Using VASP, the work function and mean nearest-neighbour distance of 14 sheets that contain niobium were calculated with r2SCAN. The results are set out in the table below.

| crystal | work function (eV) | mean nearest-neighbour distance (Å) |
|---|---|---|
| Hf3NbSe8 | 5.147 | 2.6401 |
| Nb2MoS6 | 6.225 | 2.4327 |
| NbW3Se4S4 | 5.647 | 2.4538 |
| NbWTe4 | 4.996 | 2.7768 |
| NbMoS4 | 6.179 | 2.4250 |
| Nb2PdTe6 | 4.844 | 2.7219 |
| NbSnTe4 | 5.213 | 2.8400 |
| Nb2PdS6 | 5.743 | 2.4034 |
| TaNbCS2 | 5.723 | 2.3344 |
| Nb2PdSe6 | 5.331 | 2.5311 |
| TiNbMoS6 | 6.151 | 2.4223 |
| NbTe2 | 5.173 | 2.8106 |
| NbMoSe4 | 5.656 | 2.5530 |
| Nb2Te3S | 5.295 | 2.6178 |

- Crystals with a larger mean nearest-neighbour distance mostly have a smaller work function.
- An exception is Nb2MoS6: its mean nearest-neighbour distance is larger than that of TaNbCS2 (2.4327 Å against 2.3344 Å), yet its work function is larger (6.225 eV against 5.723 eV).
- Likewise, NbSnTe4 and Nb2PdTe6 do not follow the pattern. The mean nearest-neighbour distance of NbSnTe4 is larger than that of Nb2PdTe6 (2.8400 Å and 2.7219 Å respectively), whereas its work function is larger (5.213 eV against 4.844 eV).
- The largest mean nearest-neighbour distance in the table belongs to NbSnTe4, at 2.8400 Å, and the smallest to TaNbCS2, at 2.3344 Å.